# Computed longitudinal speed of sound and elastic constant C44 of selected crystals that contain niobium

For 9 crystals that contain niobium, the table lists longitudinal speed of sound and elastic constant C44 as calculated at the PET-OMAD-S level in UPET 0.3.1.

| crystal | longitudinal speed of sound (km/s) | C44 (GPa) |
|---|---|---|
| Ta2NbN3 (P-6) | 6.5 | 194.3 |
| Zr2NbC2N (P-3m1) | 7.8 | 182.9 |
| TaNb2C3 (I4/mmm) | 6.9 | 111.5 |
| NbW3 (P4/mmm) | 4.8 | 97.2 |
| NbRhGe (half-Heusler) | 5.8 | 90.8 |
| TaNbSi (P3m1) | 5.0 | 86.7 |
| NbWC (P3m1) | 5.6 | 73.4 |
| Nb3Au (Pm-3n) | 4.7 | 37.3 |
| TiNbMo2 (F-43m) | 5.3 | 35.2 |

I find the largest value of longitudinal speed of sound for Zr2NbC2N, 7.8 km/s, and the smallest for Nb3Au, 4.7 km/s. Crystals with a higher longitudinal speed of sound mostly have a higher elastic constant C44 as well. NbWC and NbW3 go against this: NbWC has the higher longitudinal speed of sound of the two (5.6 km/s against 4.8 km/s), yet its elastic constant C44 is lower (73.4 GPa against 97.2 GPa).